### The density and lattice parameter a of crystals with the bcc structure

The density and lattice parameter a of 13 crystals with the bcc structure are shown below. They were computed with GPAW 26.7.0 at the PBEsol+D3(BJ)+ATM level.

```
crystal  density (g/cm³)  a (Å)
Bi                 12.13   3.85
Pb                 12.24   3.83
Sb                  8.12   3.68
Sn                  7.96   3.67
Au                 19.30   3.24
Ag                 11.03   3.19
Ti                  5.04   3.16
W                  19.84   3.13
Pt                 21.79   3.10
Pd                 12.32   3.06
Zn                  7.93   3.01
Fe                  8.62   2.78
Ni                  9.38   2.75
```

Of the crystals in the table, Bi has the largest lattice parameter a, at 3.85 Å. Ni has the smallest, at 2.75 Å. Knowing the density of a crystal in this table says little about its lattice parameter a. A similar density does not mean a similar lattice parameter a. Pb and Pd have a density of 12.24 g/cm³ and 12.32 g/cm³, but a lattice parameter a of 3.83 Å and 3.06 Å.